Below are 12 crystals that contain nitrogen. The columns give their mean nearest-neighbour distance, band gap and density. These values come from r2SCAN calculations in VASP. Unlike the other values, the mean atomic mass is not computed. It comes from the formula alone.

```
crystal     structure  mean nearest-neighbour distance (Å)  mean atomic mass (u)  band gap (eV)  density (g/cm³)
YAlN2            P3m1                                 1.98                 35.98           2.22            4.192
Sr2AuN           Cmcm                                 2.69                 96.55           0.00            6.798
Ti3VC2N2          R3m                                 2.10                 30.82           0.00            5.348
YAl2InN4         C2/m                                 2.12                 39.21           2.38            5.967
Al3Ga2InN6         Cm                                 1.91                 34.94           2.47            5.034
YSc2InN4         P2/m                                 2.29                 43.71           1.21            5.769
Nb3AlCN3         Pmm2                                 2.12                 44.97           0.00            7.190
ScIn2N3         P-3m1                                 2.30                 52.77           1.62            7.139
CsCSN            Pbcm                                 1.82                 47.75           4.54            2.947
Ga5AsP3N          R3m                                 2.25                 53.05           0.00            4.655
Zr5CN4           C2/m                                 2.28                 52.42           0.00            7.087
HfSi2N4        P2_1/m                                 1.77                 41.53           2.73            5.647
```

The mean nearest-neighbour distance mostly falls as the band gap grows. A few crystals may break this pattern. ScIn2N3 and Ti3VC2N2 go against this tendency. ScIn2N3 has the larger band gap, 1.62 eV against 0.00 eV. Yet its mean nearest-neighbour distance is larger, 2.30 Å against 2.10 Å.